I ran PBEsol+SOC calculations in VASP for 9 films with (0001) faces, and the table below gives the work function and density of states near the Fermi level that came out of them. The crystal structures themselves had been relaxed beforehand with PBEsol.

| crystal | film | work function (eV) | DOS within 0.2 eV of the Fermi level (states/eV per atom) |
|---|---|---|---|
| Zn(0001) | 7 Å, Zn at the surface | 4.5 | 0.219 |
| ZnAg2(0001) | 7 Å, Ag at the surface | 4.9 | 0.306 |
| ZnGa2(0001) | 7 Å, Ga at the surface | 3.8 | 0.428 |
| Co(0001) | 10 Å, Co at the surface | 5.1 | 0.919 |
| CoNiCu(0001) | 12 Å, Cu at the surface | 5.1 | 1.049 |
| Co3Ir2(0001) | 10 Å, Ir at the surface | 5.5 | 1.086 |
| CoNiPt(0001) | 12 Å, Pt at the surface | 5.3 | 1.135 |
| CoNi2(0001) | 12 Å, Ni at the surface | 5.0 | 1.299 |
| FeCoNi(0001) | 12 Å, Fe at the surface | 5.3 | 1.459 |

No crystal in the table has a work function above that of Co3Ir2(0001), which is 5.5 eV, or below that of ZnGa2(0001), which is 3.8 eV. The work function and the density of states near the Fermi level broadly go together here, so that a larger work function usually comes with a higher density of states near the Fermi level. Not every pair fits, though. Co3Ir2(0001) has a work function of 5.5 eV and CoNi2(0001) one of 5.0 eV, so Co3Ir2(0001) is the one with the larger work function, and still its density of states near the Fermi level of 1.086 states/eV per atom is lower than the 1.299 states/eV per atom of CoNi2(0001). The mean work function is 4.4 eV for the 3 crystals that contain zinc and 5.2 eV for all the others.